We calculated the longitudinal speed of sound, shear modulus, Poisson's ratio and elastic constant C13 of 14 crystals of space group I-4. The method was MACE-MPA-0, and the runs were done in MACE.

```
crystal	longitudinal speed of sound (km/s)	shear modulus (GPa)	Poisson's ratio	C13 (GPa)
MgHgPb2As4	2.952	9.18	0.402	40.3
MgHgSn2As4	3.425	13.01	0.372	40.4
NaCdAgSiS4	4.280	13.82	0.360	36.8
CdCuAgSiS4	4.489	19.76	0.353	50.2
MgHgGe2As4	3.764	17.42	0.350	43.6
Al2CuAgS4	5.165	22.58	0.348	58.0
InB4Sb4P	4.830	32.36	0.343	75.1
ZrHfSiGeS8	5.437	32.46	0.342	65.4
AlCuHg2Se4	3.353	17.35	0.340	42.2
YAlIn2N4	5.837	47.50	0.331	105.2
HfSi2SnO8	6.989	82.88	0.329	139.6
LiCdAgSiS4	4.331	17.39	0.328	34.7
Zn2InPN4	6.476	74.04	0.280	113.9
Si4GeC5	10.425	150.31	0.207	146.4
```

Put the Poisson's ratio next to the shear modulus. Where the Poisson's ratio is higher, the shear modulus is mostly lower. InB4Sb4P and LiCdAgSiS4 break the pattern. The Poisson's ratio of InB4Sb4P is higher: 0.343 against 0.328. But its shear modulus is higher: 32.36 GPa against 17.39 GPa. One caveat: these calculations say nothing about whether each crystal can be made. Some are only known on paper.